Below are the density of states near the Fermi level and mean nearest-neighbour distance of 15 crystals of space group Pmn2_1. They were calculated, not measured. The method was PBEsol, and the program was GPAW.

```
crystal	DOS within 0.2 eV of the Fermi level (states/eV per atom)	mean nearest-neighbour distance (Å)
ZrHfSiGe	0.216	2.625
ZrPtGe2	0.379	2.587
GaPt2Sb	0.257	2.585
ZrHfSi2	0.246	2.581
ZrPtSi2	0.285	2.575
TiPtSiGe	0.384	2.526
AuIrGe2	0.325	2.484
CuAuGe2	0.316	2.477
HfNiGe2	0.388	2.471
Al2CoCu	0.470	2.465
Ru2SiGe	0.704	2.455
MnCrSi2	0.738	2.305
Co2AsP	0.534	2.239
ScVB2	0.661	2.063
VSO	0.535	1.978
```

The density of states near the Fermi level ranges from 0.216 states/eV per atom for ZrHfSiGe to 0.738 states/eV per atom for MnCrSi2. Where the density of states near the Fermi level is higher, the mean nearest-neighbour distance is mostly smaller. An exception appears with ZrPtGe2 and ZrPtSi2. With 0.379 states/eV per atom, ZrPtGe2 has the higher density of states near the Fermi level, while ZrPtSi2 has 0.285 states/eV per atom. The mean nearest-neighbour distance of ZrPtGe2, 2.587 Å, is larger than the 2.575 Å of ZrPtSi2. Taken together, the 4 crystals that contain zirconium average 0.281 states/eV per atom in density of states near the Fermi level. The remaining crystals average 0.483 states/eV per atom.